### The Debye temperature, longitudinal speed of sound and elastic constant C12 of crystals that contain lutetium

In the table that follows, 11 crystals that contain lutetium are listed together with their Debye temperature, longitudinal speed of sound and elastic constant C12, as calculated with MACE-MPA-0 in MACE.

```
crystal       structure  elastic Debye temperature (K)  longitudinal speed of sound (km/s)  C12 (GPa)
LuYAl2O6          P-3m1                          555.9                                 7.0     115.80
LuYSc2O6             R3                          514.1                                 6.7     136.38
LuScAlInO6           R3                          510.4                                 6.5     144.92
LuScAs2O8         I-4m2                          492.1                                 6.4      51.63
LuGa2InO6         P-3m1                          462.7                                 6.0     125.47
Lu2PN            P4/mmm                          393.4                                 5.2     110.41
Lu3GaO6              R3                          392.8                                 5.2     141.30
LuCoCuP2          I-4m2                          385.8                                 5.2      91.23
LuInO3             P3m1                          263.5                                 4.7     159.73
Lu2MgAl         Heusler                          256.1                                 3.8      45.85
LuMg2       cubic Laves                          252.9                                 3.9      27.59
```

The Debye temperature ranges from 252.9 K for LuMg2 to 555.9 K for LuYAl2O6. The longitudinal speed of sound tends to be higher where the Debye temperature is higher. An exception is provided by Lu2MgAl and LuMg2. The Debye temperature is higher for Lu2MgAl, at 256.1 K compared with 252.9 K, yet the longitudinal speed of sound of Lu2MgAl is lower, at 3.8 km/s compared with 3.9 km/s. The 3 crystals that contain scandium have a mean Debye temperature of 505.5 K, while the mean for the remaining crystals is 370.4 K.